**Computed ionisation energy, electron affinity and band gap across films that contain oxygen**

We report the ionisation energy, electron affinity and band gap of 9 films that contain oxygen. The values were obtained from LDA calculations in CP2K 2026.2. The calculations used structures that had previously been relaxed with r2SCAN.

```
crystal           crystal structure    film  ionisation energy (eV)  electron affinity (eV)  band gap (eV)
MgTiO3(0001)                    R-3   4.6 Å                   5.155                    1.80          3.359
La2SO2(11-20)                 P-3m1   8.0 Å                   4.332                    2.00          2.329
LaCuSO(100)                  P4/nmm   7.9 Å                   4.167                    2.51          1.657
Al2O3(100)                     C2/m  11.5 Å                   7.187                    2.75          4.438
MgO(110)                  rock salt   6.0 Å                   4.996                    3.17          1.828
ScInO3(0001)                    R-3   9.6 Å                   6.706                    3.89          2.819
GaAgO2(11-20)                  R-3m   4.5 Å                   5.727                    4.89          0.838
La2ZnNiO6(11-20)                R-3   8.2 Å                   6.323                    5.91          0.410
V2O5(010)                      Pmmn  17.5 Å                   6.895                    6.01          0.887
```

The largest band gap in the table belongs to Al2O3(100), at 4.438 eV, and the smallest band gap to La2ZnNiO6(11-20), at 0.410 eV. There is a tendency for the electron affinity to be smaller where the band gap is larger. A departure from this pattern appears for ScInO3(0001) and LaCuSO(100). The band gap is larger for ScInO3(0001) (2.819 eV) than for LaCuSO(100) (1.657 eV), yet the electron affinity is larger for ScInO3(0001) (3.89 eV) than for LaCuSO(100) (2.51 eV).